## Work function and density of states near the Fermi level of films that contain tantalum

The table lists the work function and density of states near the Fermi level of 13 films that contain tantalum, calculated with vdW-DF-cx in SIESTA. The crystal structures were relaxed beforehand with PBEsol.

| crystal | crystal structure | film | work function (eV) | DOS within 0.2 eV of the Fermi level (states/eV per atom) |
|---|---|---|---|---|
| TaSiC2(10-10) | P6_3mc | 13.9 Å | 4.66 | 0.25 |
| TaNi3(100) | Pmmn | 4.2 Å | 4.61 | 0.73 |
| TiTaSi4(100) | Amm2 | 7.1 Å | 4.49 | 0.45 |
| TaW2Mo3(010) | Cmm2 | 4.5 Å | 4.32 | 1.07 |
| Ta2NbGe6(001) | C222 | 13.5 Å | 4.29 | 0.64 |
| TaV2MoC4(010) | C2/m | 4.5 Å | 4.25 | 0.68 |
| Ta2AsP(11-20) | – | 10 Å, As at the surface | 4.21 | 0.54 |
| Ta6SiAs2P3(11-20) | – | 10 Å, Si at the surface | 4.19 | 0.51 |
| ZrTa2C3(10-10) | P-3m1 | 8.3 Å | 4.14 | 0.33 |
| TaNb3C4(11-20) | R-3m | 7.9 Å | 3.79 | 0.52 |
| Hf2TaSi3C6(11-20) | – | 10 Å, Ta at the surface | 3.66 | 0.22 |
| TiTaSi2(010) | P-6m2 | 8.7 Å | 3.29 | 0.68 |
| TiTa2N3(001) | I4/mmm | 6.5 Å | 2.59 | 0.66 |

At 1.07 states/eV per atom, the density of states near the Fermi level of TaW2Mo3(010) is the highest in the table. The lowest is that of Hf2TaSi3C6(11-20), at 0.22 states/eV per atom. The work function and the density of states near the Fermi level show no clear relation in this table. The 5 crystals that contain carbon have a mean density of states near the Fermi level of 0.40 states/eV per atom, the others one of 0.66 states/eV per atom.